## Crystals that contain gallium: effective hole mass and volume per atom

Here we compare 8 crystals that contain gallium by their effective hole mass and volume per atom. All values come from calculations with PBEsol in VASP.

| crystal | structure | hole mass (mₑ) | volume per atom (Å³) |
|---|---|---|---|
| Al2Ga3As2P3 | Imm2 | 0.2 | 21.218 |
| Al4GaAsP4 | I-4 | 0.3 | 20.858 |
| Sc4GaIn3N8 | Pm | 0.5 | 11.520 |
| MgGaInSnN4 | Pm | 0.4 | 13.613 |
| Al5GaN6 | Amm2 | 0.5 | 9.995 |
| ScAl2GaN4 | Pm | 3.1 | 11.588 |
| Al4GaB7N12 | P3m1 | 0.7 | 7.818 |
| GaInP2 | Cm | 0.2 | 22.567 |

The volume per atom and the effective hole mass tend to move in opposite directions: a larger volume per atom usually comes with a smaller effective hole mass. The tendency does not hold for ScAl2GaN4 and Al5GaN6. Although ScAl2GaN4 has a larger volume per atom (11.588 Å³ against 9.995 Å³), its effective hole mass is larger than that of Al5GaN6 (3.1 mₑ against 0.5 mₑ). Compare Sc4GaIn3N8 and ScAl2GaN4: the volume per atom is 11.520 Å³ and 11.588 Å³, nearly equal, while the effective hole mass is 0.5 mₑ and 3.1 mₑ.